## Calculated lattice parameter a, density and density of states near the Fermi level of crystals of space group I4/mmm that contain iridium

Calculations with PBE in SIESTA gave the lattice parameter a, density and density of states near the Fermi level of 11 crystals of space group I4/mmm that contain iridium. The table below shows the results.

| crystal | a (Å) | density (g/cm³) | DOS within 0.2 eV of the Fermi level (states/eV per atom) |
|---|---|---|---|
| Al6Ir | 2.862 | 5.3 | 0.343 |
| Sr2IrS2O2 | 4.110 | 6.1 | 0.608 |
| Co2IrSi6 | 3.840 | 6.4 | 0.369 |
| Sr2IrO4 | 3.942 | 7.2 | 0.546 |
| Al2CoIr | 4.163 | 9.9 | 0.409 |
| YIr2Si2 | 4.089 | 10.5 | 0.350 |
| Rh2IrSn | 4.028 | 13.6 | 1.264 |
| Co2Ir2Ru | 2.695 | 15.4 | 1.137 |
| NiCuIr2 | 3.809 | 16.1 | 1.444 |
| PtRhIr2 | 3.882 | 19.4 | 1.363 |
| IrRe3 | 3.894 | 21.1 | 0.759 |

These crystals show no clear trend in the density of states near the Fermi level with the lattice parameter a. A similar lattice parameter a does not mean a similar density of states near the Fermi level. Co2IrSi6 and PtRhIr2 have a lattice parameter a of 3.840 Å and 3.882 Å, but a density of states near the Fermi level of 0.369 states/eV per atom and 1.363 states/eV per atom.